This table holds calculated gap between filled and empty levels and outward shift of the neighbours for 15 point defects in crystals that contain oxygen. The method was PBEsol, run in Quantum ESPRESSO.

| crystal | crystal structure | defect | gap between filled and empty levels (eV) | mean outward shift of neighbours (Å) |
|---|---|---|---|---|
| Zn5CdO6 | R3 | O vacancy (site 1 of 4), cell of 23 atoms | 0.9 | −0.150 |
| Mg3ZnO4 | R-3m | Zn-on-Mg antisite (site 2 of 2), cell of 32 atoms | 3.1 | 0.024 |
| ZrO2 | P4_2/nmc | O vacancy, cell of 23 atoms | 1.0 | −0.053 |
| ScAlCdO4 | R3m | Cd vacancy, cell of 27 atoms | 0.0 | 0.049 |
| YSc2AlO6 | Cm | Y-on-Sc antisite (site 1 of 2), cell of 30 atoms | 3.8 | 0.089 |
| Li2SiO3 | Cmc2_1 | Li-on-Si antisite, cell of 36 atoms | 0.0 | 0.165 |
| Ta3NbO10 | P1 | O vacancy (site 8 of 10), cell of 27 atoms | 0.5 | 0.013 |
| HfTiSi2O8 | P3 | Si vacancy (site 2 of 2), cell of 35 atoms | 2.3 | −0.444 |
| Sr2ZrHfO6 | Pmna | Hf-on-Zr antisite, cell of 40 atoms | 3.8 | −0.010 |
| NaNbO3 | R-3 | Nb-on-Na antisite, cell of 40 atoms | 0.2 | −0.236 |
| SiGeO4 | Pnc2 | Ge-on-Si antisite, cell of 24 atoms | 3.2 | 0.071 |
| ZrTiPb2O6 | P4mm | O vacancy (next to 2 Ti), cell of 29 atoms | 0.3 | 0.164 |
| Hf4Ti2SiGeO16 | P-4m2 | O vacancy (site 2 of 4), cell of 23 atoms | 0.9 | −0.138 |
| Ga2O3 | R-3c | O vacancy, cell of 39 atoms | 2.1 | −0.087 |
| KPd2O3 | R-3m | K vacancy, cell of 23 atoms | 0.0 | 0.049 |

- Sorting by the gap between filled and empty levels does not sort the outward shift of the neighbours in any clear way.
- Averaged over the 3 crystals that contain hafnium, the outward shift of the neighbours is −0.197 Å. Averaged over the others, it is 0.008 Å.
- In outward shift of the neighbours, the Li-on-Si antisite in Li2SiO3 leads the table with 0.165 Å. The Si vacancy in HfTiSi2O8 comes last with −0.444 Å.